The table below lists the maximum shift of a host atom and defect formation energy of 20 copper vacancies, calculated with PBE in the unnamed plane-wave code.

```
crystal    crystal structure                                                defect  max. shift of a host atom (Å)  defect formation energy (eV)
ZnCdCu2F8               Cccm            Cu vacancy (site 1 of 2), cell of 23 atoms                          0.534                           4.3
CoCuSi4                 R-3m                          Cu vacancy, cell of 23 atoms                          0.268                           0.7
Ba2YCu3O8             P4/mmm            Cu vacancy (6-fold site), cell of 27 atoms                          0.254                           4.0
LaCuO2                  R-3m                          Cu vacancy, cell of 31 atoms                          0.217                           1.4
CuO                 P4_2/mmc                          Cu vacancy, cell of 31 atoms                          0.212                           0.1
AlCu                  P4/mmm                          Cu vacancy, cell of 31 atoms                          0.171                          −0.1
CuAuSnBi                P3m1                          Cu vacancy, cell of 35 atoms                          0.165                           0.0
AlCu3                  Fm-3m  Cu vacancy (next to 4 Al and 4 Cu), cell of 31 atoms                          0.141                           0.4
Cu3Se2               P-42_1m            Cu vacancy (8-fold site), cell of 29 atoms                          0.136                           0.1
Be4CdCu                F-43m                          Cu vacancy, cell of 23 atoms                          0.122                           0.9
Cu2GeSe3                  Cc            Cu vacancy (site 1 of 2), cell of 35 atoms                          0.122                           0.3
GaCuS2                Pmn2_1                          Cu vacancy, cell of 31 atoms                          0.106                           0.4
AlInCu2O4              P-3m1                          Cu vacancy, cell of 31 atoms                          0.092                           1.0
AlGaCu2S4                I-4            Cu vacancy (site 2 of 2), cell of 31 atoms                          0.083                           0.8
Cu2O                   Pn-3m                          Cu vacancy, cell of 23 atoms                          0.076                           0.4
LuCu5                  F-43m            Cu vacancy (6-fold site), cell of 23 atoms                          0.061                           1.0
CaCu5                 P6/mmm            Cu vacancy (8-fold site), cell of 35 atoms                          0.053                           1.0
Al2Cu           antifluorite                          Cu vacancy, cell of 47 atoms                          0.050                           1.5
CuAu6                   R-3m                          Cu vacancy, cell of 27 atoms                          0.038                           0.6
Al4CuIr                 R-3m                          Cu vacancy, cell of 23 atoms                          0.035                           1.3
```

The largest maximum shift of a host atom here is that of the Cu vacancy in ZnCdCu2F8, 0.534 Å, and the smallest is found for the Cu vacancy in Al4CuIr, 0.035 Å. In this table there is no clear relation between the defect formation energy and the maximum shift of a host atom.